The table below lists density of states near the Fermi level and density for 6 crystals of space group Amm2 that contain germanium, calculated with LDA in CP2K 2026.2. Mean atomic mass comes from the formula alone, not from the calculations.

```
crystal,DOS within 0.2 eV of the Fermi level (states/eV per atom),mean atomic mass (u),density (g/cm³)
Mn5FeGe2,0.827,59.5,8.892
GeSn,0.371,95.7,7.183
Ni4Si3Ge,0.276,49.0,7.172
Ge3Sn4C,0.126,88.1,6.114
Si2Ge3Sn2C,0.123,65.4,5.311
Si4Ge3C,0.100,42.8,4.044
```

Ranked by density of states near the Fermi level or ranked by density, the list comes out the same. For the 3 entries that contain carbon, the average density of states near the Fermi level comes to 0.116 states/eV per atom, and for the remainder to 0.491 states/eV per atom. Density of states near the Fermi level ranges from 0.100 states/eV per atom for Si4Ge3C to 0.827 states/eV per atom for Mn5FeGe2. As a rule, LDA volumes are slightly below the measured ones, so the densities are slightly above.